**Density of states near the Fermi level, lattice parameter a and Fermi velocity of crystals of the CsCl type**

This table covers 11 crystals of the CsCl type. For each crystal it gives density of states near the Fermi level, lattice parameter a and Fermi velocity. The values come from r2SCAN calculations run in VASP 6.6.1.

```
crystal,DOS within 0.2 eV of the Fermi level (states/eV per atom),a (Å),mean Fermi velocity (×10⁵ m/s)
CaY,1.6,4.17,2.305
NiAu,1.2,3.03,2.536
NiPt,1.5,2.96,3.211
LaTe,1.0,3.94,3.844
LuMg,1.0,3.72,4.543
CoRh,0.7,2.96,5.142
LuZn,0.6,3.47,5.266
ZrRh,0.9,3.28,5.794
LuCd,0.6,3.65,5.822
ZnRh,0.6,2.99,5.989
VMo,0.7,3.06,6.594
```

The data show an inverse tendency. A higher Fermi velocity generally comes with a lower density of states near the Fermi level. Compare VMo with LuZn. The Fermi velocity is 6.594 ×10⁵ m/s for VMo and 5.266 ×10⁵ m/s for LuZn, so it is higher for VMo. The density of states near the Fermi level is 0.7 states/eV per atom for VMo and 0.6 states/eV per atom for LuZn, which is higher for VMo. The highest Fermi velocity in the table is that of VMo, 6.594 ×10⁵ m/s. The lowest is that of CaY, 2.305 ×10⁵ m/s. Of the crystals in the table, 3 contain rhodium. Their mean Fermi velocity is 5.642 ×10⁵ m/s. For the rest the mean is 4.265 ×10⁵ m/s.